Using VASP with PBEsol, the minimum optical phonon frequency, longitudinal speed of sound, shear modulus and volume per atom were calculated for 10 crystals of space group Pm, and the results are collected below.

```
crystal     min. optical phonon at Γ (cm⁻¹)  longitudinal speed of sound (km/s)  shear modulus (GPa)  volume per atom (Å³)
BiSbTe2S                               36.6                               2.764                17.60                30.544
MgHg3Se4                               19.5                               3.130                13.44                28.300
Cd3HgTe3S                              22.8                               3.159                13.43                31.836
In4SeS3                                38.0                               3.294                20.34                23.740
GaIn3SbP3                              30.4                               4.494                30.10                26.163
Ga4Sb2AsP                              46.6                               4.590                37.76                24.692
MgZn2CdS4                              46.2                               5.074                23.81                21.360
Al6As5P                                65.0                               6.069                40.46                22.487
Si3Ge2SnN8                             83.5                               7.519                77.10                11.905
Al3InN4                               130.6                               8.305                96.16                11.611
```

In general, the shear modulus is higher where the minimum optical phonon frequency is higher, although the trend is not strict. The tendency does not hold for In4SeS3 and GaIn3SbP3. Although In4SeS3 has a higher minimum optical phonon frequency (38.0 cm⁻¹, against 30.4 cm⁻¹ for GaIn3SbP3), its shear modulus of 20.34 GPa is lower than the 30.10 GPa of GaIn3SbP3. Separating the table into the 4 crystals that contain sulfur and the rest gives mean values of shear modulus of 18.80 GPa and 49.17 GPa, respectively. The highest shear modulus in the table belongs to Al3InN4 (96.16 GPa). The lowest belongs to Cd3HgTe3S (13.43 GPa).